The maximum atomic spin moment and band gap on the k-point mesh in the following table were computed in VASP with r2SCAN, for 13 crystals that contain silver. The structures used here come from an earlier relaxation with PBE+U, not with the method used for these values. Zero stands for any gap under 0.1 eV. I added the mean atomic mass for comparison. It comes from the formula, not from the calculations.

| crystal | max. spin moment of an atom (μB) | gap on the k-point mesh (eV) | mean atomic mass (u) |
|---|---|---|---|
| NaNi2AgF7 (C2/c) | 1.82 | 0.1 | 35 |
| Ti2MnAgF10 (Fddd) | 4.62 | 0.0 | 32 |
| Cr2Ga3AgO8 (Pmna) | 2.92 | 0.0 | 39 |
| ScCrAgO4 (Imma) | 2.54 | 0.0 | 38 |
| NaMnAg2F6 (P2_1/c) | 3.76 | 1.0 | 41 |
| FeNiAg2O4 (C2/c) | 4.02 | 0.0 | 49 |
| Cr5AgO8 (Pmna) | 3.03 | 0.3 | 35 |
| VAgTe3O12 (P2) | 0.00 | 0.2 | 43 |
| NbCr3Ag2O8 (R-3m) | 2.94 | 1.1 | 42 |
| Fe2AgSnF9 (C2/c) | 4.25 | 1.1 | 39 |
| MgNiAgF6 (P-31c) | 1.84 | 0.0 | 34 |
| NbMn3AgO6 (R-3c) | 4.50 | 1.1 | 42 |
| Ti7Mn2Ag2O19 (C2/m) | 3.05 | 0.0 | 32 |

Of all the crystals here, Ti2MnAgF10 has the largest maximum atomic spin moment (4.62 μB), while VAgTe3O12 has the smallest (0.00 μB). The maximum atomic spin moment does not follow the band gap on the k-point mesh in any obvious pattern here. If you separate the 4 crystals that contain manganese from the others, the mean maximum atomic spin moment comes to 3.98 μB for them and 2.60 μB for the rest.